Listing of density, formation energy and volume per atom for crystals that contain sulfur

The table lists density, formation energy and volume per atom for 12 crystals that contain sulfur, calculated with PBEsol in VASP.

\begin{tabular}{lrrrr}
\hline
crystal & structure & density (g/cm³) & formation energy (eV/atom) & volume per atom (Å³) \\
\hline
LiLu4CuAg2S8 & Cm & 6.3 & -1.492 & 20.41 \\
NbAu3Te2S2 & Cmm2 & 8.4 & -0.071 & 24.85 \\
InCuSeS & P-4 & 5.4 & -0.457 & 22.40 \\
LiNbSO & C2/m & 4.8 & -1.813 & 12.92 \\
Ga2Ag2SeS3 & C2 & 5.1 & -0.492 & 21.70 \\
BaRu2Sb2S & P4/mmm & 7.7 & -0.357 & 22.23 \\
Rb2Pd3S4 & Fddd & 4.7 & -0.771 & 24.14 \\
Cd2Hg4Sn2Te7S & I4/mmm & 8.4 & -0.160 & 27.19 \\
Mg3ZnSe2S2 & Pm & 3.2 & -1.154 & 23.36 \\
PdPt3Se4S4 & P-1 & 7.4 & -0.293 & 21.26 \\
La8SeS7O4 & P1 & 5.5 & -2.724 & 22.15 \\
Pb2TeS & Pmmm & 8.1 & -0.423 & 29.59 \\
\hline
\end{tabular}

The 3 crystals that contain tellurium have a mean density of 8.3 g/cm³, the rest 5.6 g/cm³. A higher formation energy mostly goes with a higher density. Exceptions exist, among them Rb2Pd3S4 and La8SeS7O4. The formation energy of Rb2Pd3S4 is higher (-0.771 eV/atom versus -2.724 eV/atom), while its density is lower (4.7 g/cm³ versus 5.5 g/cm³). Another case: Ga2Ag2SeS3 shows a higher formation energy than LiLu4CuAg2S8 does (-0.492 eV/atom and -1.492 eV/atom), and still its density, at 5.1 g/cm³, is lower than the 6.3 g/cm³ of LiLu4CuAg2S8.